Below are 17 crystals that contain hafnium. Their minimum direct gaps were calculated with r2SCAN. The program was VASP 6.6.1. The structures used here come from an earlier relaxation with PBE. The column with the mean atomic mass needs no calculation. The formula determines it.

<table>
<tr><th>crystal</th><th>mean atomic mass (u)</th><th>minimum direct gap (eV)</th></tr>
<tr><td>Hf3SnO8 (I-42m)</td><td>65.18</td><td>4.26</td></tr>
<tr><td>HfPbO2F2 (R3m)</td><td>75.95</td><td>4.03</td></tr>
<tr><td>ZrHf2GeO8 (C222)</td><td>54.07</td><td>4.36</td></tr>
<tr><td>Rb2Hf2O5 (P4/mmm)</td><td>67.55</td><td>2.19</td></tr>
<tr><td>HfSiGe2O8 (P-1)</td><td>39.99</td><td>2.75</td></tr>
<tr><td>MgHf2CdO6 (R3)</td><td>58.97</td><td>4.21</td></tr>
<tr><td>Zr3HfO8 (Pmmm)</td><td>48.35</td><td>3.86</td></tr>
<tr><td>HfGeO4 (I-4m2)</td><td>52.52</td><td>3.69</td></tr>
<tr><td>ZrHfO4 (I4_1/amd)</td><td>55.62</td><td>3.99</td></tr>
<tr><td>ZrHfGe2O8 (C222)</td><td>45.25</td><td>3.36</td></tr>
<tr><td>HfTi2Pb3O9 (P4mm)</td><td>69.32</td><td>3.16</td></tr>
<tr><td>ZrHfGeSnO8 (I-4)</td><td>49.09</td><td>4.01</td></tr>
<tr><td>Hf3TiO8 (P-43m)</td><td>59.28</td><td>3.85</td></tr>
<tr><td>Ba2HfTiO6 (Amm2)</td><td>59.70</td><td>3.52</td></tr>
<tr><td>HfO2 (I4_1/amd)</td><td>70.16</td><td>5.25</td></tr>
<tr><td>ZrHf2SiSe8 (Cm)</td><td>92.34</td><td>0.92</td></tr>
<tr><td>Lu4HfSe4O4 (C2/m)</td><td>96.79</td><td>1.34</td></tr>
</table>

The largest minimum direct gap in the table belongs to HfO2, at 5.25 eV. The smallest belongs to ZrHf2SiSe8, at 0.92 eV. Compare the mean atomic mass with the minimum direct gap. No clear pattern appears. The mean atomic mass of HfTi2Pb3O9 is 69.32 u, close to the 70.16 u of HfO2. Yet the minimum direct gap of HfTi2Pb3O9 is 3.16 eV, while that of HfO2 is 5.25 eV.